**Crystals of space group R3: calculated band gap, maximum zone-centre phonon frequency without LO shift and minimum optical phonon frequency**

The following table summarizes the band gap, maximum zone-centre phonon frequency without LO shift and minimum optical phonon frequency of 6 crystals of space group R3, as calculated with VASP 6.6.1 at the PBEsol level.

| crystal | band gap (eV) | max. phonon at Γ, no LO shift (cm⁻¹) | min. optical phonon at Γ (cm⁻¹) |
|---|---|---|---|
| KLiNb2O6 | 2.7 | 904 | 43.5 |
| MgTiSb2S6 | 0.7 | 339 | 64.7 |
| Ru2BiAsO6 | 0.0 | 599 | 87.0 |
| AlFeBi2O6 | 0.8 | 672 | 87.3 |
| Li2TaSbO6 | 3.1 | 847 | 168.7 |
| Co4Si3Ge | 0.0 | 427 | 184.4 |

In most cases, the band gap is larger where the maximum zone-centre phonon frequency without LO shift is higher. A deviation is observed for Ru2BiAsO6 compared with MgTiSb2S6. Its maximum zone-centre phonon frequency without LO shift is higher (599 cm⁻¹ against 339 cm⁻¹), but its band gap (0.0 eV) is smaller than that of MgTiSb2S6 (0.7 eV).

It is generally found that PBEsol gives band gaps below the measured values.